Calculated density and volume per atom of crystals that contain rhenium

The density and volume per atom of 13 crystals that contain rhenium were calculated with PBE in VASP, and the results are collected in the following table. The mean atomic mass in the table is not a result of the calculations but follows directly from the formula.

\begin{tabular}{lrrr}
\hline
crystal & density (g/cm³) & volume per atom (Å³) & mean atomic mass (u) \\
\hline
GaRe2Sb3 (P6/mmm) & 10.84 & 20.6 & 134.57 \\
YReSe4 (P4/mmm) & 7.15 & 22.9 & 98.50 \\
Re2Sb (Pnnm) & 16.18 & 16.9 & 164.73 \\
MgRe (P6/mmm) & 10.03 & 17.4 & 105.26 \\
RhRe (P6/mmm) & 13.62 & 17.6 & 144.56 \\
SrRe2 (cubic Laves) & 12.73 & 20.0 & 153.35 \\
GaReSi (P4/nmm) & 11.26 & 14.0 & 94.67 \\
MgRe (P4/mmm) & 9.48 & 18.4 & 105.26 \\
MgRe (zinc blende) & 6.52 & 26.8 & 105.26 \\
HgRe3 (Cu3Au type) & 19.84 & 15.9 & 189.81 \\
ReSb (zinc blende) & 9.35 & 27.3 & 153.99 \\
Cs3Re (Cu3Au type) & 5.57 & 43.6 & 146.24 \\
Li3ReBi (Pm-3m) & 6.29 & 22.0 & 83.20 \\
\hline
\end{tabular}

Of all the crystals in the table, Cs3Re has the largest volume per atom, 43.6 Å³, and GaReSi the smallest, 14.0 Å³. As a rule, though not without exceptions, a larger volume per atom goes together with a lower density in this table.

A case that runs against it is SrRe2, whose volume per atom of 20.0 Å³ exceeds the 17.4 Å³ of MgRe (P6/mmm), while its density of 12.73 g/cm³ is higher than the value for MgRe (P6/mmm), 10.03 g/cm³. At first sight one might expect MgRe (P6/mmm) to be denser, because its atoms take up less room. The atoms of SrRe2, however, are heavier on average, with a mean mass of 153.35 u compared with 105.26 u for MgRe (P6/mmm). Density is the mean atomic mass divided by the volume per atom, and here the larger mass wins, so SrRe2 is the denser crystal.